**Crystals of the NiAs type compared by lattice parameter c, Debye temperature and bulk modulus**

The table lists lattice parameter c, Debye temperature and bulk modulus for 8 crystals of the NiAs type. All values were calculated with PET-OMat-S in UPET.

```
crystal  c (Å)  elastic Debye temperature (K)  bulk modulus (GPa)
SmTe     7.710                          187.6                  58
PdPb     5.732                          143.3                  78
ZrSe     7.577                          422.5                 122
ZrS      7.237                          538.1                 135
InBi     7.583                           90.6                  42
IrPb     5.674                          193.2                 120
ScTe     6.813                          268.1                  65
InTe     7.566                          171.7                  41
```

- As a rule, a higher bulk modulus goes with a higher Debye temperature. Some crystals may not follow it.
- One exception is PdPb compared with SmTe. The bulk modulus of PdPb is higher (78 GPa against 58 GPa). Its Debye temperature, 143.3 K, is still lower than the 187.6 K of SmTe.
- ZrSe and IrPb have nearly the same bulk modulus, 122 GPa and 120 GPa. Their Debye temperature differs clearly: 422.5 K against 193.2 K.
- Group the crystals by whether they contain tellurium. There are 3 that do, with a mean bulk modulus of 55 GPa. The others have a mean of 99 GPa.
- Bulk modulus spans from 41 GPa for InTe to 135 GPa for ZrS. So ZrS has the highest bulk modulus and InTe the lowest bulk modulus.